The change in volume per atom and distance to the site's neighbours in this table come from SevenNet-l3i5 calculations in SevenNet and cover 17 point defects in crystals that contain germanium.

```
crystal,crystal structure,defect,change in volume (%),mean distance to neighbours (Å)
Si4GeC5,R3m,"B-doped, cell of 40 atoms",-1.391,1.817
Ge3As4,P31c,"O-doped, cell of 28 atoms",-1.218,2.022
Hf2Ge,I4/mcm,"Ti-doped, cell of 24 atoms",-0.667,3.199
Ge5Sn7,Cm,7.14% As,-0.623,2.682
Si7Ge,Amm2,"As-doped, cell of 32 atoms",-0.051,2.458
Ge3N4,P6_3/m,16.7% Ni,0.075,1.841
Si3GeSn4,Pm,6.25% Sb,0.199,2.688
Si2Ge,Cm,6.25% Ga,0.276,2.429
Ge7Sn3,Cm,11.1% Sb,0.302,2.783
Pt2SiGe,P2_1/m,25% As,0.393,2.747
ZnGeO3,R-3,12.5% Ga,0.838,2.014
ZnGeSeC,I2_12_12_1,"25% Ga, +3% biaxial strain in the (100) plane",0.910,1.998
Si5Ge3,Pm,"Al-doped, cell of 32 atoms",1.212,2.475
Si2GeSn3N8,Pm,6.25% C,1.261,1.994
ZnGeCS,I2_12_12_1,"Sb-doped, cell of 32 atoms",2.348,2.564
Si9Ge,I-4m2,11.1% Ga,2.998,2.458
Si3Ge3N8,Pm,"S-doped, cell of 28 atoms",4.338,2.173
```

Of all entries, S-doped Si3Ge3N8 has the largest change in volume per atom, at 4.338 %, and B-doped Si4GeC5 has the smallest, at -1.391 %. I looked for a link between distance to the site's neighbours and change in volume per atom here and did not find a clear one. With almost equal distances to the site's neighbours, 2.429 Å for Si2Ge with 6.25% Ga and 2.458 Å for Si9Ge with 11.1% Ga, the two still differ clearly in change in volume per atom: 0.276 % against 2.998 %. Averaged over the 3 crystals that contain nitrogen, the change in volume per atom is 1.891 %, against 0.395 % for the rest.